Results for crystals that contain nitrogen: volume per atom and density

Using UPET with PET-MAD-S 1.6, I obtained the volume per atom and density of 10 crystals that contain nitrogen, listed in the table below. Note on the mean atomic mass: it follows from the formula and does not depend on the calculations.

| crystal | structure | volume per atom (Å³) | mean atomic mass (u) | density (g/cm³) |
|---|---|---|---|---|
| TaWCN | Pmm2 | 10.698 | 98 | 15.2 |
| NbWCN | Pmn2_1 | 10.754 | 76 | 11.7 |
| TaNb2N3 | Cm | 10.868 | 68 | 10.4 |
| ZrHfTiN3 | I4mm | 11.258 | 60 | 8.8 |
| Zr5HfN6 | P-6m2 | 11.941 | 60 | 8.3 |
| La2Y2N3F3 | Pm | 16.885 | 55 | 5.5 |
| GaSbN2 | P3m1 | 16.467 | 55 | 5.5 |
| NbN | P-62m | 11.490 | 53 | 7.7 |
| Zr3TiN4 | P4/mmm | 11.604 | 47 | 6.8 |
| HfGe5N8 | R-3m | 10.486 | 47 | 7.4 |

The smallest volume per atom in this set is that of HfGe5N8 (10.486 Å³), and the largest is that of La2Y2N3F3 (16.885 Å³). There is a general tendency for the volume per atom to be smaller when the density is higher. This does not hold for TaNb2N3 and HfGe5N8. Although the density of TaNb2N3 is higher (10.4 g/cm³ compared with 7.4 g/cm³), its volume per atom of 10.868 Å³ is larger than the 10.486 Å³ of HfGe5N8. The higher density of TaNb2N3 compared with HfGe5N8 comes from its mean atomic mass, 68 u against 47 u. This outweighs its larger volume per atom.